Here are 16 crystals that contain silicon with their volume per atom and density of states near the Fermi level, calculated with PBE using CP2K.

```
crystal	structure	volume per atom (Å³)	DOS within 0.2 eV of the Fermi level (states/eV per atom)
Si3Ge5Sn2	R3m	25.14	0.05
HfSi4Ge5	Cm	23.59	0.14
HfSiSe4	P-4m2	23.37	0.17
Si3Ge3SnC	Pmm2	19.97	0.19
MgSiP2	R-3m	16.99	0.38
ZrSi3Ge2C2	Amm2	16.86	0.25
ZrPtSi2	Pmc2_1	16.75	0.51
ScIrSi3	I4mm	16.38	0.31
TiTa2VSi4	P2/m	16.21	0.68
Hf2NiPtSi4	Pm	16.10	0.35
TaMoSi3Ge	Amm2	14.61	0.27
NbWSiC	P4/mmm	13.60	0.58
Ni3Pd2PtSi2	Pm	12.99	0.51
Co2RuSi	Heusler	12.03	0.88
ZnCr4SiC2	P-6m2	10.84	0.69
Hf2Nb2SiN5	Immm	10.73	0.37
```

Where the volume per atom is larger, the density of states near the Fermi level tends to be lower. TiTa2VSi4 doesn't follow this. Its volume per atom is larger than that of Hf2Nb2SiN5 (16.21 Å³ against 10.73 Å³), yet its density of states near the Fermi level, 0.68 states/eV per atom, is higher than the 0.37 states/eV per atom of Hf2Nb2SiN5. MgSiP2 and TaMoSi3Ge are another exception: MgSiP2 has the larger volume per atom (16.99 Å³ against 14.61 Å³), yet its density of states near the Fermi level is higher than that of TaMoSi3Ge (0.38 states/eV per atom against 0.27 states/eV per atom). For ScIrSi3 and TiTa2VSi4, a similar volume per atom (16.38 Å³, 16.21 Å³) goes with a clearly different density of states near the Fermi level (0.31 states/eV per atom, 0.68 states/eV per atom). Of all the crystals here, Si3Ge5Sn2 has the largest volume per atom (25.14 Å³) and Hf2Nb2SiN5 the smallest (10.73 Å³). PBE usually gives volumes slightly larger than measured, and so densities slightly too low.